The following table contains the effective electron mass and band gap of 9 crystals that contain scandium. None of the values are measured. They were obtained from calculations with WC in FLEUR. The atomic positions and cell shapes were optimized in advance with another method, PBEsol. Unlike the other columns, the mean atomic mass is not calculated but is fixed by the chemical formula.

| crystal | structure | electron mass (mₑ) | band gap (eV) | mean atomic mass (u) |
|---|---|---|---|---|
| ScAlN2 | R3m | 1.76 | 2.957 | 25 |
| Sc2AlN3 | Imm2 | 0.92 | 2.304 | 26 |
| Sc2GaN3 | Immm | 0.37 | 0.796 | 34 |
| Sc5InN6 | P2/m | 0.26 | 0.460 | 35 |
| Sc2AlInN4 | P2/m | 0.50 | 1.374 | 36 |
| ScGaInN3 | P3m1 | 0.37 | 1.549 | 45 |
| ScInN2 | P-4m2 | 0.27 | 1.245 | 47 |
| ScInN2 | R-3m | 0.70 | 1.835 | 47 |
| YSc2In2N5 | R-3m | 0.57 | 1.288 | 48 |

Crystals with a larger effective electron mass tend to have a larger band gap as well, although the relation is not strict. The comparison of YSc2In2N5 with ScGaInN3 runs against this pattern. Although YSc2In2N5 has a larger effective electron mass (0.57 mₑ versus 0.37 mₑ), its band gap of 1.288 eV is smaller than that of ScGaInN3 (1.549 eV).

Of all the entries, Sc5InN6 shows the smallest effective electron mass and ScAlN2 the largest, with values of 0.26 mₑ and 1.76 mₑ respectively. If the table is divided into the 3 crystals that contain aluminium and the others, the mean effective electron mass of the two groups is 1.06 mₑ and 0.42 mₑ respectively.

Measured band gaps are usually larger than those calculated with WC.